Computed basal-plane product of resistivity and mean free path and basal-plane Drude plasma energy of crystals of space group P4/mmm

The table lists basal-plane product of resistivity and mean free path and basal-plane Drude plasma energy for 13 crystals of space group P4/mmm. I calculated every value with PBEsol, running VASP 6.6.1.

| crystal | basal-plane product of resistivity and mean free path (×10⁻¹⁶ Ω m²) | basal-plane Drude plasma energy (eV) |
|---|---|---|
| TaNb2Mo3 | 6.313 | 8.27 |
| TiNbCN | 7.225 | 7.36 |
| AlNi | 7.242 | 7.29 |
| SrLiO2 | 7.317 | 4.52 |
| TaAl4W | 8.102 | 5.21 |
| Hf2AlCu | 9.987 | 4.60 |
| Al3Ni2Rh | 10.052 | 5.80 |
| In4NiAu | 10.276 | 7.25 |
| HfNbC2 | 10.562 | 5.89 |
| TaNbSi4 | 11.924 | 5.73 |
| TiTa3Ru2 | 12.241 | 4.11 |
| NbWGe4 | 15.103 | 4.42 |
| InCuPd2 | 21.691 | 4.34 |

The highest basal-plane Drude plasma energy belongs to TaNb2Mo3 (8.27 eV), while TiTa3Ru2 has the lowest (4.11 eV). Crystals with a higher basal-plane Drude plasma energy mostly have a smaller basal-plane product of resistivity and mean free path, though not in every case. HfNbC2 and SrLiO2 go the other way. The basal-plane Drude plasma energy is 5.89 eV for HfNbC2 and 4.52 eV for SrLiO2, so higher for HfNbC2, but the basal-plane product of resistivity and mean free path of HfNbC2 is larger, 10.562 ×10⁻¹⁶ Ω m² against 7.317 ×10⁻¹⁶ Ω m². Take NbWGe4 and InCuPd2. Their basal-plane Drude plasma energy is almost equal (4.42 eV against 4.34 eV), while their basal-plane product of resistivity and mean free path differs clearly (15.103 ×10⁻¹⁶ Ω m² against 21.691 ×10⁻¹⁶ Ω m²).